Point defects in crystals that contain arsenic: distance to the site's neighbours and change in volume per atom

The table below lists the distance to the site's neighbours and change in volume per atom of 7 point defects in crystals that contain arsenic. I calculate all values with PBEsol+D3(BJ) in SIESTA.

| crystal | crystal structure | defect | mean distance to neighbours (Å) | change in volume (%) |
|---|---|---|---|---|
| Al3Ga4SbAs6 | I-4m2 | 16.7% C | 2.1144 | −8.34 |
| In3Sb2As | Imm2 | 16.7% Zn | 2.5464 | −4.30 |
| AlGa3InAs5 | Imm2 | 20% Si | 2.4313 | −0.78 |
| Ga2AsN | P3m1 | 12.5% Ge | 2.3719 | −0.54 |
| In6Sb5As | P3m1 | 6.67% Sn | 2.7513 | −0.09 |
| AlGa2Sb2As | Cmc2_1 | 12.5% Te | 2.7150 | 0.94 |
| In2AsP | P-4m2 | 12.5% Sn | 2.7108 | 1.35 |

Of all the crystals here, In2AsP with 12.5% Sn comes out with the largest change in volume per atom (1.35 %), while Al3Ga4SbAs6 with 16.7% C has the smallest (−8.34 %). Crystals with a larger distance to the site's neighbours mostly have a larger change in volume per atom as well, though not without exception. In3Sb2As with 16.7% Zn and Ga2AsN with 12.5% Ge go against this: In3Sb2As with 16.7% Zn has the larger distance to the site's neighbours (2.5464 Å against 2.3719 Å), yet its change in volume per atom is smaller, −4.30 % against −0.54 %. In6Sb5As with 6.67% Sn and In2AsP with 12.5% Sn break the trend too: In6Sb5As with 6.67% Sn has the larger distance to the site's neighbours (2.7513 Å against 2.7108 Å), yet its change in volume per atom of −0.09 % is smaller than the 1.35 % of In2AsP with 12.5% Sn. The crystals that contain antimony (4 of them) have a mean change in volume per atom of −2.95 %, the others one of 0.01 %.